Crystals that contain germanium: density and volume per atom

For 13 crystals that contain germanium, density and volume per atom were calculated with SCAN, using GPAW. The table gives the results.

```
crystal          structure  density (g/cm³)  volume per atom (Å³)
SiGe           zinc blende            3.926                  21.3
LiTlGe        half-Heusler            7.224                  21.8
Si4GeC3              P-43m            3.612                  12.7
Fe6SiGeSn              P-6            7.944                  12.9
LiAg2Ge            Heusler            7.755                  15.8
SiGe                  P3m1            3.926                  21.3
Si3Ge5               P-43m            4.292                  21.6
Be2SiGeAs2P2            P1            3.783                  18.1
TaGe              P6_3/mmc            9.901                  21.3
WSiGe                 Cmcm           11.211                  14.0
VGe2B                 P3m1            5.727                  15.0
GeSnSe2             P4/mmm            5.887                  24.6
GeO2              P4_12_12            4.010                  14.4
```

24.6 Å³ for GeSnSe2 is the largest volume per atom listed. The smallest is 12.7 Å³, for Si4GeC3. Across these crystals, volume per atom does not follow density in any clear way. Density is the mean atomic mass divided by the volume per atom. With mass in u and volume in Å³, multiplying by 1.6605 gives g/cm³.